# Calculated density and volume per atom for crystals of three elements

Below are 11 crystals of three elements. For each one, the table shows the density and volume per atom that come out of our MACE-MPA-0 calculations in MACE.

```json
[
  {"crystal": "KScBr4", "structure": "Cmmm", "density (g/cm³)": 2.918, "volume per atom (Å³)": 38.289},
  {"crystal": "Sr2TeS", "structure": "P4/mmm", "density (g/cm³)": 4.190, "volume per atom (Å³)": 33.179},
  {"crystal": "CaZn3Se4", "structure": "Amm2", "density (g/cm³)": 4.108, "volume per atom (Å³)": 27.899},
  {"crystal": "K2PdC2", "structure": "P-3m1", "density (g/cm³)": 2.849, "volume per atom (Å³)": 24.321},
  {"crystal": "Ga2InP3", "structure": "R3", "density (g/cm³)": 4.208, "volume per atom (Å³)": 22.835},
  {"crystal": "Na3PS4", "structure": "P-42_1c", "density (g/cm³)": 2.147, "volume per atom (Å³)": 22.057},
  {"crystal": "Pt3As2Se2", "structure": "I2_13", "density (g/cm³)": 11.000, "volume per atom (Å³)": 19.259},
  {"crystal": "Ga4As3N", "structure": "Cmmm", "density (g/cm³)": 6.230, "volume per atom (Å³)": 17.247},
  {"crystal": "Sc5In2N7", "structure": "I-4m2", "density (g/cm³)": 4.338, "volume per atom (Å³)": 15.107},
  {"crystal": "ZnRh2O4", "structure": "spinel", "density (g/cm³)": 6.882, "volume per atom (Å³)": 11.553},
  {"crystal": "TiMoN2", "structure": "P-3m1", "density (g/cm³)": 7.225, "volume per atom (Å³)": 9.873}
]
```

KScBr4 has the largest volume per atom in the table, 38.289 Å³, and TiMoN2 has the smallest, 9.873 Å³. The table shows a clear tendency. Crystals whose density is higher mostly have a volume per atom that is smaller. Sr2TeS breaks this: its density is 4.190 g/cm³ against 2.147 g/cm³ for Na3PS4, so it has the higher density, yet its volume per atom of 33.179 Å³ is larger than the 22.057 Å³ of Na3PS4. Compare Sr2TeS with Na3PS4. The atoms of Sr2TeS take up more room, but they are also heavier on average: 84 u against 29 u. Since density is the mean atomic mass divided by the volume per atom, that mass difference is what makes Sr2TeS the denser one. Now look at Pt3As2Se2 and Sc5In2N7, which give another exception. The density of Pt3As2Se2 is higher (11.000 g/cm³ versus 4.338 g/cm³), but its volume per atom comes out larger than that of Sc5In2N7 (19.259 Å³ versus 15.107 Å³). The mean atomic mass settles it: 128 u for Pt3As2Se2 and 39 u for Sc5In2N7. Density divides that mass by the volume per atom, so even with more room per atom, Pt3As2Se2 ends up the denser of the two.